This table records the calculated density and lattice parameter a for 9 crystals with the diamond structure. All calculations were done with BLYP in VASP 6.6.1. As is usual for BLYP, the calculated volumes tended to be a little too large and the densities a little too low.

```
crystal  density (g/cm³)  a (Å)
Hf                  7.93  6.685
Se                  3.83  6.497
Ta                 10.02  6.214
Al                  1.53  6.159
Nb                  5.59  6.044
W                  11.72  5.929
Pd                  6.79  5.926
Si                  2.20  5.536
Fe                  6.18  4.932
```

Of the crystals in the table, Hf had the largest lattice parameter a, at 6.685 Å, and Fe the smallest lattice parameter a, at 4.932 Å. Within this set, knowing the density of a crystal said little about its lattice parameter a.